### Calculated volume per atom, band gap and longitudinal speed of sound of crystals of three elements

The table lists the volume per atom, band gap and longitudinal speed of sound of 9 crystals of three elements, calculated with PBE+D4 in VASP 6.6.1.

| crystal | volume per atom (Å³) | band gap (eV) | longitudinal speed of sound (km/s) |
|---|---|---|---|
| Ba4TeSe3 (Pm-3m) | 37.61 | 1.8 | 3.555 |
| InAlSb2 (P-4m2) | 31.83 | 0.5 | 4.015 |
| GaAlSb2 (P-4m2) | 28.85 | 0.5 | 4.378 |
| AlIn3P4 (P-43m) | 24.05 | 1.3 | 5.225 |
| GaInP2 (P-4m2) | 22.68 | 1.0 | 5.321 |
| AlInP2 (P-4m2) | 22.68 | 1.6 | 5.866 |
| Al5AuS8 (F-43m) | 18.12 | 1.2 | 6.108 |
| Al3InP4 (P-43m) | 21.41 | 1.8 | 6.706 |
| Li2MgO2 (P-3m1) | 8.55 | 5.0 | 9.077 |

Crystals with a higher longitudinal speed of sound mostly have a smaller volume per atom, though not without exception. Compare Al3InP4 and Al5AuS8: the longitudinal speed of sound is 6.706 km/s for Al3InP4 and 6.108 km/s for Al5AuS8, yet the volume per atom of Al3InP4, 21.41 Å³, is larger than that of Al5AuS8, 18.12 Å³. Of all entries, Li2MgO2 has the highest longitudinal speed of sound, 9.077 km/s, and Ba4TeSe3 the lowest, 3.555 km/s.